Crystals of space group P-4m2 that contain phosphorus: band gaps

The table below gives the band gaps of 8 crystals of space group P-4m2 that contain phosphorus, which I calculated with LDA in Elk. The geometries come from a prior relaxation with r2SCAN. I did not calculate the mean atomic mass. It follows from the chemical formula. LDA usually gives band gaps that are smaller than those measured.

| crystal | mean atomic mass (u) | band gap (eV) |
|---|---|---|
| GaAlP2 | 39.66 | 1.5 |
| Al2AsP | 39.96 | 1.2 |
| Al2Ga2As3P | 56.14 | 1.1 |
| GaInP2 | 61.62 | 0.7 |
| CdPbP2 | 95.39 | 0.0 |
| CdSnP2 | 73.27 | 0.0 |
| In2BiP | 117.40 | 0.0 |
| In2AsP | 83.88 | 0.0 |

Where the band gap is larger, the mean atomic mass tends to be lower. Mean band gap: 1.3 eV for the 3 crystals that contain aluminium, 0.1 eV for the rest.